**Density and mean nearest-neighbour distance across crystals that contain hafnium, calculated values**

For 11 crystals that contain hafnium I calculated the density and mean nearest-neighbour distance with PET-OMat-S in UPET. The results are in the table that follows. The mean atomic mass in the table is not a calculated result. It follows directly from the chemical formula.

| crystal | structure | density (g/cm³) | mean nearest-neighbour distance (Å) | mean atomic mass (u) |
|---|---|---|---|---|
| Hf6NiSb2 | P-62m | 12.19 | 2.802 | 152.57 |
| Hf3Ti | Imm2 | 11.39 | 3.041 | 145.83 |
| HfSnTe2Se2 | C2 | 5.19 | 2.620 | 118.39 |
| HfPt6Si6 | P6/mmm | 12.31 | 2.515 | 116.73 |
| MgHf | WC type | 7.64 | 3.041 | 101.40 |
| Hf2Si2PI | P4mm | 8.12 | 2.696 | 95.17 |
| HfTaNbN3 | P3m1 | 12.23 | 2.213 | 82.39 |
| Hf3SnO8 | Cmmm | 9.83 | 2.198 | 65.18 |
| ZrHfRu3N5 | Imm2 | 9.88 | 2.117 | 64.30 |
| HfTiO4 | P-42_1m | 6.87 | 1.988 | 48.39 |
| Zr2HfTiO8 | P2/m | 6.00 | 2.051 | 44.73 |

Crystals with a larger mean nearest-neighbour distance tend to have a higher mean atomic mass as well, though not in every case. An example against the trend: MgHf has a larger mean nearest-neighbour distance than HfSnTe2Se2, 3.041 Å compared with 2.620 Å, and still a lower mean atomic mass, 101.40 u compared with 118.39 u.